# Volume per atom and density of crystals that contain oxygen

Tabulated are calculated volume per atom and density (PBE, VASP) for 8 crystals that contain oxygen. The mean atomic mass requires no calculation beyond the formula.

```
crystal,structure,volume per atom (Å³),density (g/cm³),mean atomic mass (u)
LiO,P6_3/mmc,8.3,2.30,11.47
Ba3O2,P4/mbm,31.4,4.70,88.80
MgCd2SO2,P-3m1,17.8,4.88,52.20
Ga4O,I4mm,16.8,5.84,58.98
GeSb3O2,P-6m2,19.1,6.79,78.32
PbSb2O,P6/mmm,26.5,7.30,116.68
Cd3O,R32,19.7,7.46,88.31
Sn2Bi3O3,Pmmm,20.1,9.40,114.04
```

Ba3O2 has the largest volume per atom (31.4 Å³), LiO the smallest (8.3 Å³). Where the volume per atom is larger, the mean atomic mass is usually higher too. One departure: Ba3O2 exceeds PbSb2O in volume per atom (31.4 Å³ against 26.5 Å³), while its mean atomic mass of 88.80 u is lower than the 116.68 u of PbSb2O.